### Formation energy, maximum zone-centre phonon frequency without LO shift and minimum optical phonon frequency of crystals that contain manganese

For 16 crystals that contain manganese, the formation energy, maximum zone-centre phonon frequency without LO shift and minimum optical phonon frequency were calculated with PET-OMat-S, using UPET. The results are gathered in the table below. Unlike the other columns, the mean atomic mass does not come from the calculations but from the formula of each crystal.

| crystal | structure | formation energy (eV/atom) | max. phonon at Γ, no LO shift (cm⁻¹) | mean atomic mass (u) | min. optical phonon at Γ (cm⁻¹) |
|---|---|---|---|---|---|
| MnCuTe2 | P-3m1 | −0.0905 | 156.07 | 93.4 | 70 |
| Mn2TeSe | R-3m | −0.2118 | 186.79 | 79.1 | 78 |
| Mn2Pd5Pt | P4/mmm | −0.2729 | 208.31 | 104.6 | 96 |
| MnFePd2 | P4/mmm | −0.0979 | 224.62 | 80.9 | 112 |
| MnCoPd2 | C2/m | −0.0082 | 229.47 | 81.7 | 94 |
| MnNi2Pt | Pmmm | −0.1377 | 241.37 | 91.9 | 108 |
| MnFeNi3Ir3 | P-4m2 | −0.1090 | 249.46 | 107.9 | 100 |
| TiMn2Ga5 | I4/mmm | −0.2476 | 252.20 | 63.3 | 102 |
| MnFeNiPt | Pmmm | −0.1682 | 262.75 | 91.1 | 130 |
| MnFe4Ni3Pd2 | P4mm | −0.0394 | 266.36 | 66.7 | 59 |
| MnCoSb4 | P2/m | −0.0794 | 277.86 | 100.2 | 77 |
| MnAl2Si | P6_3/mmc | −0.2796 | 381.65 | 34.2 | 139 |
| ZrMn6Al3As3 | P-6m2 | −0.3473 | 414.03 | 55.9 | 105 |
| MnMoP2 | P-3m1 | −0.5605 | 443.43 | 53.2 | 177 |
| Mn3CoSi4 | R3 | −0.4991 | 458.76 | 42.0 | 187 |
| Mn4P | Pm-3m | 0.3556 | 532.82 | 50.1 | −129 |

If we compare the minimum optical phonon frequency with the formation energy, we see a general tendency for a higher minimum optical phonon frequency to come with a lower formation energy. We should not read too much into this tendency. For MnFePd2 the minimum optical phonon frequency is 112 cm⁻¹ and for Mn2Pd5Pt it is 96 cm⁻¹, so MnFePd2 has the higher minimum optical phonon frequency. Its formation energy, however, is higher, at −0.0979 eV/atom against −0.2729 eV/atom. The minimum optical phonon frequency of Mn3CoSi4, 187 cm⁻¹, is the highest in the table, while that of Mn4P, −129 cm⁻¹, is the lowest. The phonon frequencies below follow the usual convention: imaginary frequencies are written as negative numbers. Any negative value therefore tells us that this form of the structure is not stable.